# Results for crystals that contain vanadium: net spin moments per atom

The table lists the net spin moments per atom of 12 crystals that contain vanadium, which we calculate with WC in FLEUR. All structures have already been relaxed with PBEsol, and we use them as they are. We take the mean atomic mass from the formula, not from the calculations.

```
crystal,structure,mean atomic mass (u),net moment per atom (μB)
VFeNi3Pd3,P-4m2,75.27,0.663
Rb2VAsP,Immm,65.55,0.404
VSe,Cmcm,64.96,0.000
VNiAs2,Pmn2_1,64.87,0.213
VZn3,Fmmm,61.77,0.543
Sc2V2CoCu,P4/mmm,52.38,0.122
Ti2VFe3,P-3m1,52.37,0.088
ZrTi2VN4,P2/m,36.74,0.082
NbVO4,P-4m2,34.64,0.329
NbV3O8,C2/m,31.14,0.333
Ti2NbVO8,Immm,30.63,0.165
LiV2O4,spinel,24.69,0.357
```

Of all entries, VFeNi3Pd3 shows the largest net spin moment per atom (0.663 μB) and VSe the smallest net spin moment per atom (0.000 μB). No clear tendency connects mean atomic mass and net spin moment per atom in the table. Rb2VAsP and VSe have nearly the same mean atomic mass (65.55 u and 64.96 u), but clearly different values of net spin moment per atom: 0.404 μB and 0.000 μB.